# Mean nearest-neighbour distance and Young's modulus for a set of crystals that contain antimony

The table below gives mean nearest-neighbour distance and Young's modulus for 16 crystals that contain antimony, calculated with PET-OMAD-S+D3(BJ) using UPET 0.3.1.

```
crystal,structure,mean nearest-neighbour distance (Å),Young's modulus (GPa)
CuSbTe2,Pnma,2.5854,40
In5BiSb4,R3m,2.7957,51
In2SbP,P3m1,2.5935,53
Bi4Sb4Te6Se5S,Pm,2.9264,56
Bi4Sb4Te6Se3S3,Pm,2.9030,58
BiSb3Se2S4,Cm,2.7088,58
Bi2Sb2Te2Se3S,Cm,2.8127,61
ScBi2SbS6,R3m,2.6509,64
Bi2Sb2Te2Se3S,R3m,2.8197,64
In6SbAs2P3,P31m,2.5627,65
ZnGeSb2,I-42d,2.5879,65
AlGa3In2Sb2As4,C2,2.5051,68
Al3InSb2As2,Fmm2,2.5211,72
AlB2Sb3,C222_1,2.3209,122
AlB3Sb2As2,Cmm2,2.1954,149
AlB3SbAs3,R3m,2.1659,162
```

Across the table, a larger mean nearest-neighbour distance tends to go with a lower Young's modulus. Compare Bi2Sb2Te2Se3S (R3m) with CuSbTe2. Although Bi2Sb2Te2Se3S (R3m) has the larger mean nearest-neighbour distance (2.8197 Å, against 2.5854 Å), its Young's modulus of 64 GPa is higher than the 40 GPa of CuSbTe2. The mean nearest-neighbour distance ranges from 2.1659 Å for AlB3SbAs3 to 2.9264 Å for Bi4Sb4Te6Se5S.

Calculations of this kind do not tell us whether all of these crystals can actually be made. Some of them exist only on paper.